Properties of films that contain bromine: band gap, surface energy, electron affinity and ionisation energy

In the following table, 10 films that contain bromine are compared by their band gap, surface energy, electron affinity and ionisation energy, as calculated with PBEsol in Quantum ESPRESSO.

| crystal | crystal structure | film | band gap (eV) | surface energy (J/m²) | electron affinity (eV) | ionisation energy (eV) |
|---|---|---|---|---|---|---|
| CsBr(110) | CsCl type | 12.0 Å | 3.98 | 0.2 | 1.263 | 5.2 |
| RbBr(110) | CsCl type | 14.4 Å | 3.70 | 0.2 | 1.557 | 5.3 |
| K5Br2Cl3(100) | Immm | 6.7 Å | 3.98 | 0.3 | 1.583 | 5.6 |
| KTlBr2(11-20) | P-3m1 | 4.5 Å | 3.46 | 0.2 | 2.132 | 5.6 |
| CsCdBr3(10-10) | P6_3/mmc | 6.6 Å | 3.20 | 0.1 | 2.529 | 5.7 |
| CaBr2(001) | Pnnm | 4.3 Å | 4.82 | 0.2 | 2.593 | 7.4 |
| YTlBr4(010) | Cmmm | 10.5 Å | 3.07 | 0.0 | 3.580 | 6.6 |
| PbHBrO(100) | Pnma | 7.3 Å | 2.85 | 0.3 | 3.653 | 6.5 |
| Cs2TiBr2Cl4(110) | Imm2 | 18.0 Å | 1.71 | 0.1 | 4.379 | 6.1 |
| Cs2SnBrCl5(100) | I4mm | 11.1 Å | 2.37 | 0.1 | 4.623 | 7.0 |

As a rule, though with some exceptions, the band gap is smaller for crystals whose electron affinity is larger. Against this tendency, the band gap of CaBr2(001) is larger than that of RbBr(110), 4.82 eV as opposed to 3.70 eV, even though CaBr2(001) has the larger electron affinity of the two (2.593 eV as opposed to 1.557 eV). The 3 crystals that contain chlorine have a mean band gap of 2.69 eV, compared with 3.58 eV for the rest.